**Table of lattice parameter a and formation energy for crystals of space group Pm-3**

Here are the lattice parameter a and formation energy of 8 crystals of space group Pm-3, as obtained from r2SCAN calculations with GPAW.

| crystal | a (Å) | formation energy (eV/atom) |
|---|---|---|
| Nb6GaGe | 5.152 | -0.29 |
| Nb6AlSb | 5.236 | -0.29 |
| Ta6SiGe | 5.128 | -0.24 |
| Nb6AlGa | 5.171 | -0.24 |
| Nb6GaSn | 5.234 | -0.22 |
| Nb6BiSb | 5.317 | -0.21 |
| Nb6InSn | 5.304 | -0.14 |
| Nb6GaPb | 5.259 | -0.10 |

There is a tendency for the lattice parameter a to be larger where the formation energy is higher. Ta6SiGe and Nb6AlSb go against this: the formation energy of Ta6SiGe is higher (-0.24 eV/atom against -0.29 eV/atom), yet its lattice parameter a is smaller (5.128 Å against 5.236 Å).

Nb6GaPb and Nb6BiSb are another exception: Nb6GaPb has the higher formation energy (-0.10 eV/atom against -0.21 eV/atom), yet its lattice parameter a is smaller, at 5.259 Å compared with 5.317 Å for Nb6BiSb. The extremes of the lattice parameter a are Nb6BiSb at 5.317 Å and Ta6SiGe at 5.128 Å. The lattice parameter a rises steadily down the group in Nb6GaGe 5.152 Å, Nb6GaSn 5.234 Å, Nb6GaPb 5.259 Å.